The following table gives densities of states near the Fermi level for 7 crystals that contain chlorine. These are calculated values, obtained with VASP at the rev-vdW-DF2 level. Relaxed structures from PBE+D3(BJ) served as the starting point for these calculations. Mean atomic masses are taken from the formulae rather than from the calculations.

```
crystal,structure,mean atomic mass (u),DOS within 0.2 eV of the Fermi level (states/eV per atom)
NbPCl,P-6m2,53.1,0.480
VBiAs2Cl2,P-6m2,80.1,0.796
TaBiAs2Cl2,P-6m2,101.8,0.516
NbBiAs2Cl2,P-6m2,87.1,0.554
AlAuPCl,R3m,72.6,0.255
NiIrCl6,C2,58.0,0.635
BiSbAs2Cl2,P-6m2,91.9,0.530
```

For this set of crystals, knowing the mean atomic mass gives little guide to the density of states near the Fermi level. The highest density of states near the Fermi level belongs to VBiAs2Cl2 (0.796 states/eV per atom) and the lowest to AlAuPCl (0.255 states/eV per atom). The series VBiAs2Cl2 0.796 states/eV per atom, NbBiAs2Cl2 0.554 states/eV per atom, TaBiAs2Cl2 0.516 states/eV per atom moves one element down its group, and the density of states near the Fermi level falls throughout.